This entry collects the formation energy, band gap and density of 7 crystals that contain caesium. The values are results of AM05 calculations performed with SIESTA. It should be understood that the mean atomic mass follows from the formula and is not a calculated result.

```
crystal               formation energy (eV/atom)  band gap (eV)  density (g/cm³)  mean atomic mass (u)
Cs3TlPb4Br12 (Pm)                          -1.36           2.78            5.200                 119.5
CsK2Bi (Heusler)                           -0.48           0.39            4.115                 105.0
CsSe3Cl (R3m)                              -0.49           0.98            3.124                  81.1
CsCu2Br3 (Cmcm)                            -0.87           1.83            4.718                  83.3
Cs2PNO6 (Pm)                               -1.60           3.04            2.954                  40.7
CsRb4Ca2As3 (I4/mmm)                       -0.64           0.00            3.530                  78.0
Cs4IBr3 (Im-3m)                            -2.00           4.25            4.406                 112.3
```

At the upper end of the range in density stands Cs3TlPb4Br12, with 5.200 g/cm³. At the lower end stands Cs2PNO6, with 2.954 g/cm³. In general, a higher mean atomic mass is accompanied by a higher density, though the relation is not strict. The tendency does not hold for CsK2Bi and CsCu2Br3. With a mean atomic mass of 105.0 u, CsK2Bi lies above CsCu2Br3 at 83.3 u, yet the density of CsK2Bi is lower, with 4.115 g/cm³ against 4.718 g/cm³. That CsK2Bi is less dense than CsCu2Br3 is explained by the volume per atom. The value for CsK2Bi is 42.375 Å³ and that for CsCu2Br3 is 29.315 Å³, which more than compensates for the heavier atoms of CsK2Bi.